Formation energy and volume per atom of crystals that contain antimony

I calculated the formation energy and volume per atom of 10 crystals that contain antimony with vdW-DF-cx, using VASP 6.6.1, and collected the results in the table below.

| crystal | structure | formation energy (eV/atom) | volume per atom (Å³) |
|---|---|---|---|
| Li2PbBiSb | P4mm | −0.086 | 28.4 |
| Pd2BiSb | P-6m2 | −0.353 | 21.3 |
| AlGaInSb2P | C222_1 | −0.149 | 27.7 |
| GeSb2Te3S | R3m | −0.168 | 28.1 |
| SnSb | CsCl type | 0.045 | 26.7 |
| SnSb | zinc blende | 0.263 | 39.3 |
| SnSb | P6/mmm | 0.019 | 27.7 |
| GeSb2Se4 | R3m | −0.263 | 25.3 |
| InSbSe3 | R3m | −0.387 | 25.8 |
| In5Sb2As3 | C2 | −0.101 | 31.0 |

Crystals with a larger volume per atom mostly have a higher formation energy as well. Against this tendency, the formation energy of GeSb2Te3S (−0.168 eV/atom) is lower than that of SnSb (CsCl type) (0.045 eV/atom), although GeSb2Te3S has a larger volume per atom (28.1 Å³ against 26.7 Å³). The 3 crystals that contain tin have a mean volume per atom of 31.2 Å³, the others one of 26.8 Å³.